**Data set: lattice parameter a and density of crystals of space group I-42d**

Each row holds one of 10 crystals of space group I-42d, with its lattice parameter a and density as calculated by HISS in the unnamed plane-wave code.

```
crystal  a (Å)  density (g/cm³)
GeS2      5.65             3.16
ZnGeP2    5.44             4.20
MgGeAs2   5.94             4.21
CdGeP2    5.73             4.64
YCuTe2    6.42             5.03
GaCuSe2   5.63             5.54
GaAgSe2   6.01             5.63
AgInTe2   6.51             5.88
InCuTe2   6.22             5.96
MgGeBi2   6.59             6.34
```

A higher density generally goes with a larger lattice parameter a in this table. The tendency does not hold for GaCuSe2 and MgGeAs2. Although GaCuSe2 has a higher density (5.54 g/cm³, against 4.21 g/cm³ for MgGeAs2), its lattice parameter a of 5.63 Å is smaller than the 5.94 Å of MgGeAs2. GaAgSe2 and YCuTe2 give another counterexample. Compared with YCuTe2, GaAgSe2 shows a higher density (5.63 g/cm³ versus 5.03 g/cm³) together with a smaller lattice parameter a (6.01 Å versus 6.42 Å). For the 3 crystals that contain tellurium, the lattice parameter a averages 6.38 Å, compared with 5.86 Å for the rest.